Crystals of space group Pm that contain sulfur: formation energy, Debye temperature, Poisson's ratio and shear modulus

This table covers 15 crystals of space group Pm that contain sulfur. Listed are formation energy, Debye temperature, Poisson's ratio and shear modulus, calculated at the MACE-MPA-0 level with MACE 0.3.16.

| crystal | formation energy (eV/atom) | elastic Debye temperature (K) | Poisson's ratio | shear modulus (GPa) |
|---|---|---|---|---|
| Fe2TeSeS2 | −0.2974 | 406 | 0.2275 | 63.8 |
| MgHg5Se3S3 | −0.3505 | 160 | 0.3537 | 14.2 |
| Zn2Cd2Se3S | −0.6747 | 219 | 0.3314 | 18.8 |
| NaLiMn2S4 | −0.6810 | 192 | 0.3908 | 6.5 |
| MgCd5Se3S3 | −0.7445 | 195 | 0.3571 | 14.3 |
| MgZn5Se3S3 | −0.8351 | 293 | 0.3068 | 26.1 |
| Mg3Zn3TeSe3S2 | −0.9401 | 254 | 0.3267 | 19.1 |
| Mg3Zn4CdS8 | −1.0076 | 314 | 0.3315 | 23.0 |
| Nb3V3S8 | −1.0177 | 409 | 0.2273 | 47.6 |
| Zr3HfS8 | −1.4938 | 323 | 0.2972 | 33.7 |
| Ca4Zr3HfS12 | −1.7376 | 306 | 0.2911 | 25.1 |
| Rb2Y2S3O | −2.0457 | 283 | 0.2455 | 23.8 |
| ZrSi4Sn3S2O14 | −2.1452 | 406 | 0.3070 | 36.9 |
| Ca4SeS3O12 | −2.2186 | 409 | 0.3094 | 27.2 |
| Lu4S3O3 | −2.8796 | 250 | 0.2834 | 30.1 |

- Debye temperature generally follows shear modulus: crystals whose shear modulus is higher mostly have a higher Debye temperature.
- Compare Lu4S3O3 and Mg3Zn4CdS8: Lu4S3O3 has the higher shear modulus (30.1 GPa, 23.0 GPa), yet its Debye temperature of 250 K is lower than that of Mg3Zn4CdS8, 314 K.
- Fe2TeSeS2 has the highest shear modulus, 63.8 GPa, and NaLiMn2S4 the lowest, 6.5 GPa.
- In the series MgZn5Se3S3 26.1 GPa, MgCd5Se3S3 14.3 GPa, MgHg5Se3S3 14.2 GPa, only one element changes, and shear modulus decreases at every step.